For 8 films that contain cobalt, we collect here the surface energy, work function, density of states near the Fermi level and net spin moment per atom as calculated with PBEsol using VASP.

| crystal | crystal structure | film | surface energy (J/m²) | work function (eV) | DOS within 0.2 eV of the Fermi level (states/eV per atom) | net moment per atom (μB) |
|---|---|---|---|---|---|---|
| Co6Ru(001) | C2/m | 16.4 Å | 3.1 | 4.3 | 1.488 | 1.2 |
| CoNiRu(010) | P2_1/m | 5.1 Å | 2.9 | 4.6 | 1.632 | 0.7 |
| FeCo2(11-20) | P-6m2 | 3.7 Å | 2.7 | 4.3 | 1.100 | 2.1 |
| CoIr2(001) | C2/c | 10.8 Å | 2.5 | 5.5 | 1.317 | 0.3 |
| Co3Pd(100) | Imm2 | 7.7 Å | 2.5 | 4.5 | 1.115 | 1.5 |
| AlCo2Pt(100) | I4/mmm | 9.1 Å | 2.4 | 4.8 | 1.189 | 0.7 |
| CoCu(001) | P2/m | 12.1 Å | 2.0 | 5.0 | 0.916 | 0.8 |
| CoCu2Ag(11-20) | P3m1 | 7.8 Å | 1.5 | 4.4 | 0.714 | 0.4 |

Among these crystals, CoNiRu(010) has the highest density of states near the Fermi level at 1.632 states/eV per atom, while CoCu2Ag(11-20) has the lowest at 0.714 states/eV per atom. Broadly, crystals with a higher surface energy also tend to have a higher density of states near the Fermi level. Still, there are departures from the trend, such as FeCo2(11-20) and AlCo2Pt(100). Here FeCo2(11-20) has the higher surface energy, at 2.7 J/m² against 2.4 J/m², while its density of states near the Fermi level is lower, at 1.100 states/eV per atom against 1.189 states/eV per atom.